Calculated density of states near the Fermi level and substitution energy for 16 point defects in crystals that contain tantalum are tabulated here. Method: r2SCAN+D3(BJ), program: GPAW 26.7.0.

\begin{tabular}{lrrrr}
\hline
crystal & crystal structure & defect & DOS within 0.4 eV of the Fermi level (states/eV per atom) & substitution energy (eV) \\
\hline
TaSnSe2S2 & Pm & Cl-doped, cell of 24 atoms & 0.29 & -1.1 \\
TaMoTe2Se2 & P3m1 & I-doped, cell of 24 atoms & 0.24 & -0.5 \\
TaSn2SeS5 & P3m1 & I-doped, cell of 36 atoms & 0.19 & 0.2 \\
Ta2W2TeSe7 & Cm & I-doped, cell of 24 atoms & 0.35 & 0.3 \\
HfTaTe4 & P-3m1 & Ti-doped, cell of 24 atoms & 0.44 & 0.4 \\
TaSnSeS3 & Pm & Sb-doped, cell of 24 atoms & 0.27 & 0.4 \\
Ta2Se & P4/nmm & W-doped, cell of 24 atoms & 0.57 & 0.5 \\
TaMo3Se8 & P-6m2 & Br-doped, cell of 36 atoms & 0.36 & 1.0 \\
HfTaSnSe6 & P3m1 & Bi-doped, cell of 36 atoms & 0.28 & 1.2 \\
TaMoS4 & P-6m2 & I-doped, cell of 24 atoms & 0.38 & 1.3 \\
TaWSe4 & P-3m1 & As-doped, cell of 36 atoms & 0.35 & 1.8 \\
TaWSe2S2 & P3m1 & P-doped, cell of 24 atoms & 0.41 & 1.8 \\
TaNbW2Se8 & Pmm2 & As-doped, cell of 24 atoms & 0.34 & 1.8 \\
TaMoSe4 & P-6m2 & Bi-doped, cell of 24 atoms & 0.28 & 2.1 \\
TaMo3S8 & P-6m2 & As-doped, cell of 36 atoms & 0.19 & 2.6 \\
TaSe2 & P-6m2 & Sb-doped, cell of 36 atoms & 0.59 & 3.8 \\
\hline
\end{tabular}

The substitution energy spans −1.1 eV (Cl-doped TaSnSe2S2) to 3.8 eV (Sb-doped TaSe2). No clear link between the density of states near the Fermi level and the substitution energy is visible here. Crystals that contain tellurium, 3 in all, show a mean substitution energy of 0.1 eV. For the others the mean is 1.3 eV.

Defect energies are for neutral defects, with atoms exchanged with the pure elements.